Calculated values of minimum direct gap, minimum optical phonon frequency and maximum zone-centre phonon frequency without LO shift are given for 6 crystals of four elements. All calculations were carried out in VASP 6.6.1 at the r2SCAN level.

```
crystal      structure  minimum direct gap (eV)  min. optical phonon at Γ (cm⁻¹)  max. phonon at Γ, no LO shift (cm⁻¹)
MgAl4CdO8        F-43m                    4.332                           175.16                                 844.1
Cs2RbBiF6        Fm-3m                    5.446                           -79.69                                 471.8
MgSiAsP     I2_12_12_1                    1.558                           104.01                                 464.0
CuBiSeO         P4/nmm                    0.625                            42.45                                 419.2
Al2GaSb2As        P3m1                    0.588                            50.94                                 358.4
In4Sb2AsP          I-4                    0.201                            48.54                                 298.9
```

The minimum direct gaps range from 0.201 eV for In4Sb2AsP to 5.446 eV for Cs2RbBiF6. A broad positive relation between minimum direct gap and maximum zone-centre phonon frequency without LO shift is observed: a larger minimum direct gap mostly goes with a higher maximum zone-centre phonon frequency without LO shift.

Compare Cs2RbBiF6 and MgAl4CdO8: the minimum direct gap is larger for Cs2RbBiF6 (5.446 eV against 4.332 eV), whereas the maximum zone-centre phonon frequency without LO shift of Cs2RbBiF6 is lower (471.8 cm⁻¹ against 844.1 cm⁻¹). This does not follow the tendency. For the subset of 3 crystals that contain arsenic, the average minimum direct gap amounts to 0.782 eV, whereas the other crystals average 3.468 eV. The phonon frequencies are tabulated with imaginary values given as negative numbers. Any negative value therefore means that the structure is not stable in this form.